**The change in volume per atom and distance to the site's neighbours of point defects in crystals that contain aluminium**

Listed below are 10 point defects in crystals that contain aluminium together with their change in volume per atom and distance to the site's neighbours, as calculated with GFN1-xTB using tblite.

| crystal | crystal structure | defect | change in volume (%) | mean distance to neighbours (Å) |
|---|---|---|---|---|
| Al4As3P | P-43m | 16.7% Sn | 4.165 | 2.5253 |
| GaAlP2 | Cm | 8.33% Sn | 3.041 | 2.6037 |
| Al3BAs2P2 | P3m1 | Si-doped, cell of 32 atoms | 2.650 | 2.2161 |
| Al2GaAs3 | P3m1 | Hg-doped, cell of 24 atoms | 1.527 | 2.6593 |
| AlGa4As2P3 | Imm2 | 25% Ge | 1.283 | 2.5433 |
| GaAlAs2 | R3m | Sb-doped, cell of 28 atoms | 1.236 | 2.6248 |
| Al5GaAs3P3 | P3m1 | 8.33% S | 1.009 | 2.4304 |
| Al4GaInAs2P4 | C2 | S-doped, cell of 36 atoms | 0.785 | 2.4956 |
| Al3Ga2AsP4 | R3m | Zn-doped, cell of 30 atoms | 0.699 | 2.5450 |
| GaAl3As4 | P-43m | Zn-doped, cell of 32 atoms | 0.158 | 2.5272 |

The largest distance to the site's neighbours in the table belongs to Hg-doped Al2GaAs3 (2.6593 Å), the smallest to Si-doped Al3BAs2P2 (2.2161 Å). Here the change in volume per atom varies without clear regard to the distance to the site's neighbours. Of the crystals in the table, 7 contain phosphorus. Their mean distance to the site's neighbours is 2.4799 Å, against 2.6038 Å for the others.